**The band gaps of crystals that contain nitrogen**

Using VASP with MGGAC, the band gaps were computed for 12 crystals that contain nitrogen. The table below summarises the results. Before these calculations, the structures had been relaxed using HSE06. Unlike the other columns, the mean atomic mass was taken from the formula rather than calculated.

\begin{tabular}{lrrr}
\hline
crystal & structure & band gap (eV) & mean atomic mass (u) \\
\hline
SrN6 & Fddd & 4.53 & 24.5 \\
Si5SnN8 & Pm & 4.04 & 26.5 \\
Lu3Si5N9O & Pbcm & 3.42 & 44.9 \\
Al3Si5N9O & Pbcm & 2.26 & 20.2 \\
Sc3GaInN5 & Imm2 & 1.80 & 38.9 \\
ScAlN2 & P4/mmm & 1.42 & 25.0 \\
YSc3InN5 & Imm2 & 1.23 & 40.9 \\
YSc2InN4 & P4mm & 1.03 & 43.7 \\
Sc2GaInN4 & P4mm & 1.01 & 41.3 \\
Sc2AlInN4 & P4mm & 0.89 & 36.0 \\
LaSc3InN5 & Imm2 & 0.70 & 45.9 \\
Cu3N & ReO3 type & 0.26 & 51.2 \\
\hline
\end{tabular}

Of the crystals in the table, SrN6 had the largest band gap, at 4.53 eV, and Cu3N the smallest, at 0.26 eV. Crystals with a higher mean atomic mass tended to have a smaller band gap. Compared with Sc2AlInN4, Lu3Si5N9O had a higher mean atomic mass, 44.9 u against 36.0 u, and yet a larger band gap, 3.42 eV against 0.89 eV, contrary to the tendency. Averaged over the 3 crystals that contain silicon, the band gap was 3.24 eV, and over the remaining ones 1.43 eV.